Using PET-MAD-S 1.6 as implemented in UPET 0.3.1, the elastic constant C44 and Poisson's ratio were calculated for 7 crystals that contain sulfur. The results are shown below.

| crystal | structure | C44 (GPa) | Poisson's ratio |
|---|---|---|---|
| ReTeS | F-43m | 48.1 | 0.28 |
| GeS | rock salt | 21.3 | 0.24 |
| ZnHgS2 | P3m1 | 17.3 | 0.35 |
| Zn2AlAgS4 | I-42m | 35.6 | 0.34 |
| Hg3TeSeS | P3m1 | 10.7 | 0.37 |
| Mg2Cd4Se3S3 | P3m1 | 14.4 | 0.36 |
| Cu2HgSiS4 | I-42m | 37.4 | 0.33 |

On the whole, the elastic constant C44 decreases as the Poisson's ratio increases. Not every pair follows this. Although Cu2HgSiS4 has a higher Poisson's ratio than GeS (0.33 against 0.24), its elastic constant C44 is higher (37.4 GPa against 21.3 GPa).